Below we give the volume per atom and Fermi velocity for 9 crystals that contain gallium, as calculated with PBEsol in GPAW 26.7.0. We derive the mean atomic mass from each formula, independently of the calculations.

```
crystal           volume per atom (Å³)  mean atomic mass (u)  mean Fermi velocity (×10⁵ m/s)
GaAuTe2 (P-3m1)                   24.1                   130                            7.58
GaAuTeSe (R3m)                    27.3                   118                            3.94
GaAuRu2 (P4/mmm)                  14.4                   117                            3.30
BaGaAg2 (R-3m)                    25.7                   106                            5.69
GaInTeSe (P4mm)                   23.1                    98                            8.17
GaGeSn2 (Cm)                      22.3                    95                            9.38
GaCu (CsCl type)                  13.6                    67                           10.51
GaAlAs2 (P-3m1)                   18.6                    62                            7.17
GaNi3 (Fm-3m)                     11.1                    61                            3.02
```

The table spans volume per atom values between 11.1 Å³, for GaNi3, and 27.3 Å³, for GaAuTeSe. A larger volume per atom mostly goes with a higher mean atomic mass in this set. One exception is GaInTeSe: its volume per atom is larger than that of GaAuRu2 (23.1 Å³ against 14.4 Å³), yet its mean atomic mass is lower (98 u against 117 u). We split the table into the 3 crystals that contain tellurium and the others. Their mean volume per atom is 24.8 Å³ and 17.6 Å³, respectively.